The gap between filled and empty levels, outward shift of the neighbours and defect formation energy of 8 point defects in crystals that contain sulfur were obtained from PBE calculations run in VASP 6.6.1, and the results are tabulated here.

```
crystal	crystal structure	defect	gap between filled and empty levels (eV)	mean outward shift of neighbours (Å)	defect formation energy (eV)
Hg6TeSe2S3	P3m1	S-on-Se antisite (site 1 of 2), cell of 36 atoms	0.000	-0.1	0.169
Cd2HgSeS2	P3m1	Se vacancy, +1.6% biaxial strain in the (0001) plane, cell of 23 atoms	0.961	-0.2	1.381
La3AgGeS7	P6_3	S vacancy (site 3 of 3), cell of 23 atoms	1.777	-0.4	1.572
Zn4CdS5	R3m	S vacancy (site 1 of 5), cell of 29 atoms	1.891	-0.3	1.751
PbS	I4/mmm	Pb vacancy, +2.25% biaxial strain in the (001) plane, cell of 31 atoms	0.000	0.1	2.634
RbLaS2	R-3m	Rb vacancy, −2% biaxial strain in the (0001) plane, cell of 27 atoms	0.000	0.1	3.356
ZnS	R3m	Zn vacancy (site 5 of 5), cell of 29 atoms	0.000	0.0	4.121
Sc4Se3S3	–	Sc vacancy (site 1 of 2), sheet, cell of 19 atoms	0.037	0.2	5.557
```

In most cases, a larger gap between filled and empty levels went with a smaller outward shift of the neighbours. The tendency did not hold for the Sc vacancy in Sc4Se3S3 and the S-on-Se antisite in Hg6TeSe2S3. The Sc vacancy in Sc4Se3S3 had a gap between filled and empty levels of 0.037 eV and an outward shift of the neighbours of 0.2 Å, while the S-on-Se antisite in Hg6TeSe2S3 had 0.000 eV and −0.1 Å, so the larger gap between filled and empty levels came with the larger outward shift of the neighbours.